The 9 crystals that contain tantalum in the table come with their maximum zone-centre phonon frequency without LO shift, formation energy and density. These are PET-OMat-S results from UPET. Mean atomic masses were not calculated. They were taken from the formulas.

```
crystal	structure	max. phonon at Γ, no LO shift (cm⁻¹)	formation energy (eV/atom)	density (g/cm³)	mean atomic mass (u)
TiTaVSi3	Imm2	393	-0.168	6.276	60.7
TiTa2Nb3C6	Pm	652	-0.646	9.418	63.4
HfTaNbN3	Imm2	593	-1.263	12.201	82.4
TaSiSnC	Pmm2	807	0.533	8.246	84.9
Ta3NbN4	Imm2	619	-1.187	13.304	86.5
Ta3Si4Ge2	C222	392	-0.371	9.662	88.9
TaNb2Co3	Cm	257	-0.011	10.434	90.6
TaCoW	P3m1	213	0.279	15.435	141.2
Ta5Ag3	C2/m	188	0.387	14.114	153.5
```

The highest maximum zone-centre phonon frequency without LO shift in the table belongs to TaSiSnC, at 807 cm⁻¹. The lowest belongs to Ta5Ag3, at 188 cm⁻¹. In this table, the mean atomic mass tends to drop as the maximum zone-centre phonon frequency without LO shift rises. The tendency does not hold for TaSiSnC compared with TiTaVSi3. TaSiSnC has the higher maximum zone-centre phonon frequency without LO shift, 807 cm⁻¹ against 393 cm⁻¹. Its mean atomic mass of 84.9 u is still higher than the 60.7 u of TiTaVSi3.